**Point defects in crystals that contain phosphorus: calculated distance to the site's neighbours, maximum gap near the Fermi level and change in volume per atom**

In this example we consider 10 point defects in crystals that contain phosphorus. For each of them the distance to the site's neighbours, maximum gap near the Fermi level and change in volume per atom were calculated at the GFN1-xTB level using tblite, and the results are collected in the following table.

```
crystal,crystal structure,defect,mean distance to neighbours (Å),max. gap near the Fermi level (eV),change in volume (%)
B6PN5,P31m,25% C,1.6161,5.78,-3.0
B6AsP5,Cm,"C-doped, cell of 36 atoms",1.6867,1.86,-3.2
B3PN2,Cmc2_1,5.56% Si,1.8514,1.95,3.4
B5As2P3,Imm2,6.67% S,1.9996,1.75,-0.2
B6P5N,Cm,6.67% S,2.0303,1.43,0.3
B4P3N,P-43m,"Se-doped, cell of 32 atoms",2.0368,1.70,1.0
BP,zinc blende,"Se-doped, cell of 54 atoms",2.1050,1.86,0.9
GaB4P2N3,R3m,"Pb-doped, cell of 40 atoms",2.1919,0.46,3.1
GaB4P5,Cm,"Se-doped, cell of 30 atoms",2.2140,0.52,1.8
B3AsP2,Pmm2,"Si-doped, cell of 24 atoms",2.2165,1.41,4.9
```

Broadly speaking, the maximum gap near the Fermi level decreases as the distance to the site's neighbours increases in this set, so that a larger distance to the site's neighbours generally means a smaller maximum gap near the Fermi level. Not every crystal fits this picture. For Se-doped BP the distance to the site's neighbours is 2.1050 Å, which is larger than the 2.0303 Å of B6P5N with 6.67% S, but for B6P5N with 6.67% S the maximum gap near the Fermi level is 1.43 eV, and that of Se-doped BP, 1.86 eV, is larger. Of the crystals in the table, B6PN5 with 25% C has the largest maximum gap near the Fermi level, 5.78 eV, and Pb-doped GaB4P2N3 has the smallest, 0.46 eV.